Listed here are 9 crystals of space group R-3m that contain carbon with their bulk modulus, elastic constant C13, elastic constant C44 and mean nearest-neighbour distance. The values were calculated with PET-OMAD-S, using UPET 0.3.1.

```
crystal   bulk modulus (GPa)  C13 (GPa)  C44 (GPa)  mean nearest-neighbour distance (Å)
Hf5Al2C3                 139      74.24      96.86                                 2.39
YTaC2                    220     113.99     178.91                                 2.29
VMoC2                    307     225.10     181.55                                 2.10
Nb2V2WC5                 299     220.38     182.79                                 2.14
TaNbC2                   290     220.17     186.90                                 2.22
TiTaC2                   261     173.23     193.43                                 2.18
Hf4VC5                   244     136.81     195.01                                 2.24
Ta2VMoC4                 307     224.48     202.00                                 2.16
HfTa4C5                  291     210.30     214.04                                 2.23
```

- The mean nearest-neighbour distance is largest for Hf5Al2C3 and smallest for VMoC2, the two values being 2.39 Å and 2.10 Å.
- The elastic constant C13 and the mean nearest-neighbour distance broadly move in opposite directions: where the former is higher, the latter is usually smaller.
- Compared with TiTaC2, TaNbC2 has the higher elastic constant C13 (220.17 GPa against 173.23 GPa) and yet the larger mean nearest-neighbour distance (2.22 Å against 2.18 Å).